**Calculated substitution energy and density of states near the Fermi level of point defects in crystals that contain gallium**

The table lists the substitution energy and density of states near the Fermi level of 12 point defects in crystals that contain gallium. All values were calculated with r2SCAN in VASP.

```
crystal   crystal structure                      defect  substitution energy (eV)  DOS within 0.4 eV of the Fermi level (states/eV per atom)
BaGa2H2               P-3m1  Si-doped, cell of 30 atoms                     0.617                                                        0.1
GaIn2Sb3               P3m1  Mg-doped, cell of 24 atoms                    -0.043                                                        0.2
TaNbGa6              P4/mmm  Cd-doped, cell of 32 atoms                     1.033                                                        0.2
ZrAl2Ga              I4/mmm  Sn-doped, cell of 36 atoms                     0.546                                                        0.3
GaCuS2                 R-3m  Ge-doped, cell of 28 atoms                     0.764                                                        0.3
Ti2GaC             P6_3/mmc  Si-doped, cell of 32 atoms                    -0.148                                                        0.3
Mg2Ga3Ru               R-3m  Zn-doped, cell of 24 atoms                    -0.037                                                        0.4
SrGa2                P6/mmm  La-doped, cell of 24 atoms                    -0.522                                                        0.4
Ga2Mo2C            P6_3/mmc  Sn-doped, cell of 40 atoms                     0.319                                                        0.4
ThGaIr                P-62m  Ru-doped, cell of 27 atoms                     1.055                                                        0.6
GaFe3                 Fm-3m  Co-doped, cell of 32 atoms                    -0.102                                                        0.8
Ti6Ga2C              P4/mmm  Ta-doped, cell of 36 atoms                     0.251                                                        0.9
```

The density of states near the Fermi level does not follow the substitution energy in any clear way here. Ru-doped ThGaIr has the highest substitution energy, 1.055 eV. La-doped SrGa2 has the lowest substitution energy, -0.522 eV.

Only neutral defects are considered. The pure elements serve as the reservoirs for exchanged atoms.